### The mean nearest-neighbour distance, formation energy and density of crystals of space group P1

The table below gives the mean nearest-neighbour distance, formation energy and density of 12 crystals of space group P1, calculated with PET-MAD-S 1.6+D3(BJ) in UPET 0.3.1. The mean atomic mass is not a calculated result but follows from the formula.

```
crystal         mean atomic mass (u)  mean nearest-neighbour distance (Å)  formation energy (eV/atom)  density (g/cm³)
ScGaIn2N4                       50.0                                2.032                     -0.6967            5.899
Mg2Ag4Ge2Te5S3                  85.0                                2.462                     -0.4254            5.190
Al2Ga8Sb6As3P                   79.9                                2.505                     -0.3030            5.172
MgZn3Si2Ge2N8                   33.4                                1.839                     -0.8294            5.140
Al3Ga2InN6                      34.9                                1.912                     -1.0832            5.088
MgZnSiGeN4                      30.8                                1.842                     -0.9348            4.706
AlGa6InAs4P4                    61.5                                2.385                     -0.4759            4.674
Al4Cu4Te3SeS4                   59.5                                2.356                     -0.7079            4.599
ZrHfBr7Cl                       86.4                                2.524                     -1.8590            4.535
ZrHfBr3Cl5                      68.7                                2.433                     -2.0317            3.884
Zr2Br5Cl3                       68.8                                2.488                     -1.9492            3.736
Ti2Br3Cl5                       51.3                                2.300                     -1.7593            3.179
```

The densities and formation energies broadly rise together: crystals with a higher density mostly show a higher formation energy. Compare MgZn3Si2Ge2N8 with AlGa6InAs4P4: the density is 5.140 g/cm³ for MgZn3Si2Ge2N8 and 4.674 g/cm³ for AlGa6InAs4P4, so higher for MgZn3Si2Ge2N8, whereas the formation energy of MgZn3Si2Ge2N8, -0.8294 eV/atom, is lower than that of AlGa6InAs4P4, -0.4759 eV/atom. Of the crystals listed, 4 contain chlorine. Their mean density is 3.833 g/cm³, compared with 5.059 g/cm³ for the others. Although their densities are almost equal, at 4.599 g/cm³ and 4.535 g/cm³, Al4Cu4Te3SeS4 and ZrHfBr7Cl differ clearly in formation energy: -0.7079 eV/atom against -1.8590 eV/atom.